I calculated the volume per atom, formation energy and density of 17 crystals of space group R-3m with PBEsol, using VASP 6.6.1, and collected the results in the table below. The column with the mean atomic mass comes from the formulas, not from the calculations.

```
crystal     volume per atom (Å³)  formation energy (eV/atom)  density (g/cm³)  mean atomic mass (u)
Y4Te2Se                   27.772                     -1.2798             5.89                    99
ZnPtO2                    11.284                     -0.8437            10.76                    73
MgZn3Ge2O8                10.303                     -1.8101             5.68                    35
Ta4WC5                    10.819                     -0.4972            14.85                    97
Sc4GaN5                   10.833                     -1.6946             4.90                    32
Ta2VMoC4                  10.251                     -0.4310            11.28                    70
NaAg4Sn2                  21.429                     -0.0284             7.66                    99
Sc2TiB6                    9.331                     -0.9485             4.01                    23
LaMg2Pd9                  17.213                     -0.4811             9.21                    95
Sn6SbAs3                  31.150                      0.1713             5.64                   106
TiCr3Cu2S8                16.451                     -0.8066             4.24                    42
Ni2Cu2Ir                  11.749                      0.0434            12.34                    87
SrAg4P2                   19.032                     -0.3009             7.24                    83
Au3Pd3Sn2                 17.148                     -0.2740            13.89                   143
CoCu3Pd4O8                10.730                     -0.6170             7.77                    50
Sn5Se2S3                  24.699                     -0.4512             5.70                    85
Ca3Mn2O8                  12.229                     -2.3440             3.74                    28
```

On the whole, a higher mean atomic mass goes with a larger volume per atom in this table. Ta4WC5 has a higher mean atomic mass than TiCr3Cu2S8 (97 u against 42 u), yet its volume per atom is smaller (10.819 Å³ against 16.451 Å³). For the 4 crystals that contain tin, the volume per atom averages 23.607 Å³, against 13.692 Å³ for the remaining ones. Of all the crystals here, Sn6SbAs3 has the largest volume per atom (31.150 Å³) and Sc2TiB6 the smallest volume per atom (9.331 Å³).

Whether each of these crystals can be made is not something these calculations can tell. A few exist only on paper.